Net spin moment per atom and band gap of crystals of space group R3 that contain oxygen

The net spin moment per atom and band gap given below for 6 crystals of space group R3 that contain oxygen were obtained from vdW-DF-C09 calculations performed with SIESTA. All calculations used structures that had been relaxed beforehand with PBEsol.

| crystal | net moment per atom (μB) | band gap (eV) |
|---|---|---|
| MgTi2NiO6 | 0.20 | 1.2 |
| AlFeBi2O6 | 0.50 | 0.7 |
| ZnCuSn2O6 | 0.10 | 0.0 |
| FeRuBi2O6 | 0.39 | 0.0 |
| MnBiO3 | 0.20 | 0.3 |
| FeRuSb2O6 | 0.38 | 0.0 |

The net spin moment per atom ranges from 0.10 μB for ZnCuSn2O6 to 0.50 μB for AlFeBi2O6. No clear relation between the net spin moment per atom and the band gap is apparent in this table. Taking the 3 entries that contain iron separately, we obtain a mean net spin moment per atom of 0.42 μB, against 0.17 μB for the rest of the table. It should be borne in mind that these calculations give no indication of whether every crystal listed can be synthesised. Some are known only as hypothetical structures.